**Calculated density of states near the Fermi level and work function for films with (001) faces**

11 films with (001) faces with their density of states near the Fermi level and work function, calculated with r2SCAN in the unnamed code. The structures used had been relaxed with PBEsol.

```json
[
  {"crystal": "ZrNi4As2(001)", "crystal structure": "P4_2/mnm", "film": "9.3 Å", "DOS within 0.2 eV of the Fermi level (states/eV per atom)": 0.77, "work function (eV)": 4.5},
  {"crystal": "MgHg2(001)", "crystal structure": "C2/m", "film": "6.8 Å", "DOS within 0.2 eV of the Fermi level (states/eV per atom)": 0.37, "work function (eV)": 4.0},
  {"crystal": "NiPt3(001)", "crystal structure": "C2/c", "film": "8.9 Å", "DOS within 0.2 eV of the Fermi level (states/eV per atom)": 0.98, "work function (eV)": 5.5},
  {"crystal": "FeCo4Ru(001)", "crystal structure": "–", "film": "8 Å, Ru at the surface", "DOS within 0.2 eV of the Fermi level (states/eV per atom)": 0.87, "work function (eV)": 5.2},
  {"crystal": "CoRh(001)", "crystal structure": "–", "film": "8 Å, Co at the surface", "DOS within 0.2 eV of the Fermi level (states/eV per atom)": 1.09, "work function (eV)": 4.6},
  {"crystal": "PdPtSiGe(001)", "crystal structure": "P2_1/m", "film": "18.2 Å", "DOS within 0.2 eV of the Fermi level (states/eV per atom)": 0.26, "work function (eV)": 4.6},
  {"crystal": "Ni4Cu2Pt3(001)", "crystal structure": "–", "film": "12 Å, Cu at the surface", "DOS within 0.2 eV of the Fermi level (states/eV per atom)": 0.95, "work function (eV)": 4.4},
  {"crystal": "Co3Se3S(001)", "crystal structure": "–", "film": "11 Å, S at the surface", "DOS within 0.2 eV of the Fermi level (states/eV per atom)": 0.81, "work function (eV)": 5.4},
  {"crystal": "TiAl2Co3(001)", "crystal structure": "–", "film": "12 Å, Ti at the surface", "DOS within 0.2 eV of the Fermi level (states/eV per atom)": 0.85, "work function (eV)": 3.8},
  {"crystal": "Ni2Pt(001)", "crystal structure": "Immm", "film": "11.6 Å", "DOS within 0.2 eV of the Fermi level (states/eV per atom)": 1.18, "work function (eV)": 4.4},
  {"crystal": "Nb2VSi6(001)", "crystal structure": "C222", "film": "6.5 Å", "DOS within 0.2 eV of the Fermi level (states/eV per atom)": 0.86, "work function (eV)": 3.9}
]
```

The highest density of states near the Fermi level belongs to Ni2Pt(001) at 1.18 states/eV per atom, the lowest density of states near the Fermi level to PdPtSiGe(001) at 0.26 states/eV per atom. Density of states near the Fermi level and work function show no clear relation in this table.